**Current results on density of states near the Fermi level and Fermi velocity for crystals of four elements**

Below are the density of states near the Fermi level and Fermi velocity for 13 crystals of four elements. I obtained every value from rSCAN calculations run in VASP. For the structures I used geometries previously relaxed with PBE.

```json
[
  {"crystal": "HgPbBiAs (R3m)", "DOS within 0.2 eV of the Fermi level (states/eV per atom)": 0.459, "mean Fermi velocity (×10⁵ m/s)": 4.40},
  {"crystal": "ZrWBC (R3m)", "DOS within 0.2 eV of the Fermi level (states/eV per atom)": 0.382, "mean Fermi velocity (×10⁵ m/s)": 4.74},
  {"crystal": "CuPdPtSn (F-43m)", "DOS within 0.2 eV of the Fermi level (states/eV per atom)": 0.387, "mean Fermi velocity (×10⁵ m/s)": 9.08},
  {"crystal": "ZrPbAsN (P3m1)", "DOS within 0.2 eV of the Fermi level (states/eV per atom)": 0.426, "mean Fermi velocity (×10⁵ m/s)": 6.53},
  {"crystal": "TaNbCN (P3m1)", "DOS within 0.2 eV of the Fermi level (states/eV per atom)": 0.508, "mean Fermi velocity (×10⁵ m/s)": 3.77},
  {"crystal": "HfNbCN (P4/mmm)", "DOS within 0.2 eV of the Fermi level (states/eV per atom)": 0.359, "mean Fermi velocity (×10⁵ m/s)": 7.85},
  {"crystal": "ZrNbSiC (R3m)", "DOS within 0.2 eV of the Fermi level (states/eV per atom)": 0.688, "mean Fermi velocity (×10⁵ m/s)": 3.50},
  {"crystal": "ZrPbBiN (P3m1)", "DOS within 0.2 eV of the Fermi level (states/eV per atom)": 0.391, "mean Fermi velocity (×10⁵ m/s)": 8.79},
  {"crystal": "HfNbSiC (R3m)", "DOS within 0.2 eV of the Fermi level (states/eV per atom)": 0.682, "mean Fermi velocity (×10⁵ m/s)": 3.53},
  {"crystal": "CaPdSO (Pmmm)", "DOS within 0.2 eV of the Fermi level (states/eV per atom)": 0.511, "mean Fermi velocity (×10⁵ m/s)": 3.00},
  {"crystal": "TaNbCN (R3m)", "DOS within 0.2 eV of the Fermi level (states/eV per atom)": 0.272, "mean Fermi velocity (×10⁵ m/s)": 8.14},
  {"crystal": "ZrNbCN (R3m)", "DOS within 0.2 eV of the Fermi level (states/eV per atom)": 0.325, "mean Fermi velocity (×10⁵ m/s)": 6.68},
  {"crystal": "CuAuPtSn (F-43m)", "DOS within 0.2 eV of the Fermi level (states/eV per atom)": 0.347, "mean Fermi velocity (×10⁵ m/s)": 10.03}
]
```

CuAuPtSn comes out with the highest Fermi velocity in the table, 10.03 ×10⁵ m/s, while the lowest Fermi velocity, 3.00 ×10⁵ m/s, belongs to CaPdSO. Broadly, a crystal with a higher density of states near the Fermi level has a lower Fermi velocity in these results. The trend does not hold for CuPdPtSn and ZrNbCN. Although the density of states near the Fermi level of CuPdPtSn is higher (0.387 states/eV per atom compared with 0.325 states/eV per atom), its Fermi velocity of 9.08 ×10⁵ m/s is higher than the 6.68 ×10⁵ m/s of ZrNbCN. Although ZrWBC (0.382 states/eV per atom) and CuPdPtSn (0.387 states/eV per atom) are nearly equal in density of states near the Fermi level, they differ clearly in Fermi velocity, with 4.74 ×10⁵ m/s and 9.08 ×10⁵ m/s respectively.